The work function, mean nearest-neighbour distance, surface energy and density of states near the Fermi level shown here were obtained from PBEsol calculations in GPAW 26.7.0 for 10 films with (10-10) faces.

| crystal | crystal structure | film | work function (eV) | mean nearest-neighbour distance (Å) | surface energy (J/m²) | DOS within 0.2 eV of the Fermi level (states/eV per atom) |
|---|---|---|---|---|---|---|
| CuRu(10-10) | R-3m | 3.8 Å | 4.7 | 2.46 | 2.57 | 1.520 |
| Sr(10-10) | hcp | 7.2 Å | 2.6 | 4.07 | 0.40 | 1.401 |
| VP(10-10) | NiAs type | 5.3 Å | 4.9 | 2.34 | 1.87 | 0.968 |
| BaTl2(10-10) | P6_3/mmc | 18.2 Å | 4.0 | 3.26 | 0.84 | 0.685 |
| PtPb(10-10) | NiAs type | 7.5 Å | 4.0 | 2.75 | 0.84 | 0.642 |
| Ti2CO(10-10) | R-3m | 5.2 Å | 4.1 | 1.96 | 3.15 | 0.611 |
| Al(10-10) | hcp | 7.4 Å | 4.3 | 2.83 | 0.95 | 0.422 |
| SiC(10-10) | NiAs type | 7.4 Å | 6.1 | 1.99 | 3.25 | 0.418 |
| ReB2(10-10) | P6_3/mmc | 5.0 Å | 4.7 | 1.86 | 3.42 | 0.357 |
| CaGe2(10-10) | P6_3mc | 13.8 Å | 3.6 | 2.65 | 0.98 | 0.197 |

I found that a higher surface energy usually went together with a smaller mean nearest-neighbour distance. CuRu(10-10) and VP(10-10) went against this. With 2.57 J/m², CuRu(10-10) had a higher surface energy than VP(10-10), which had 1.87 J/m². Even so, the mean nearest-neighbour distance of CuRu(10-10), 2.46 Å, was larger than that of VP(10-10), 2.34 Å. ReB2(10-10) had the highest surface energy of all the crystals, 3.42 J/m², whereas the surface energy of Sr(10-10) was the lowest, 0.40 J/m².